Shear modulus, density, elastic constant C44 and Poisson's ratio of crystals of space group R3m that contain oxygen

The following table holds 9 crystals of space group R3m that contain oxygen. For each of them the shear modulus, density, elastic constant C44 and Poisson's ratio were calculated with SevenNet-l3i5, and the program used was SevenNet.

```
crystal,shear modulus (GPa),density (g/cm³),C44 (GPa),Poisson's ratio
Mg3ScGaO6,57.2,3.610,57,0.316
Sc2ZnO4,56.0,4.127,54,0.333
Mg3AlGaO6,47.5,3.596,54,0.356
ScZnInO4,50.4,5.239,49,0.339
TiBiO3,38.6,7.659,42,0.304
AlInCdO4,39.4,5.932,27,0.380
CoPdSO,33.0,6.690,15,0.392
HgGeSnO,11.3,6.885,13,0.380
Zn3Cu2O5,15.5,5.519,8,0.441
```

The density ranges from 3.596 g/cm³ for Mg3AlGaO6 up to 7.659 g/cm³ for TiBiO3. As a rule of thumb, a higher density goes with a lower shear modulus in this table, with some exceptions. One exception: Sc2ZnO4 has a higher density than Mg3AlGaO6 (4.127 g/cm³ against 3.596 g/cm³), while its shear modulus is higher (56.0 GPa against 47.5 GPa). The 3 crystals that contain scandium have a mean density of 4.325 g/cm³, the others one of 6.047 g/cm³.